**Table of surface energy and mean nearest-neighbour distance: films with (010) faces**

We ran PET-MAD-S 1.6 calculations in UPET 0.3.1 for 13 films with (010) faces, and the table shows the resulting surface energy and mean nearest-neighbour distance.

| crystal | crystal structure | film | surface energy (J/m²) | mean nearest-neighbour distance (Å) |
|---|---|---|---|---|
| Cu2GeSe3(010) | Imm2 | 5.8 Å | 0.31 | 2.340 |
| Ta2O5(010) | Pmmn | 19.5 Å | 0.78 | 1.914 |
| Zr2NbCN2(010) | Imm2 | 4.5 Å | 1.61 | 2.192 |
| CsPbBr3(010) | Pnma | 6.8 Å | 0.21 | 2.998 |
| Pd2Pt4Ge3(010) | Amm2 | 11.6 Å | 1.36 | 2.491 |
| Ta2VW3(010) | Cmmm | 6.8 Å | 3.07 | 2.699 |
| RhWS2O2(010) | Cmmm | 16.0 Å | 1.10 | 2.115 |
| TaVO5(010) | P2_1/m | 9.3 Å | 0.74 | 1.777 |
| SrAgBiSe3(010) | P2_1/m | 6.3 Å | 0.63 | 2.722 |
| TaW(010) | Cmmm | 11.5 Å | 2.91 | 2.740 |
| Nb2AsP(010) | Imm2 | 8.5 Å | 2.56 | 2.524 |
| Hf2SiSn(010) | P2_1/m | 5.9 Å | 1.52 | 2.647 |
| Ag2Te(010) | P2_1/c | 4.5 Å | 0.28 | 2.747 |

If you compare surface energy with mean nearest-neighbour distance row by row, no consistent trend shows up. Of the crystals in the table, 3 contain tungsten. Their mean surface energy is 2.36 J/m², while the rest average 1.00 J/m².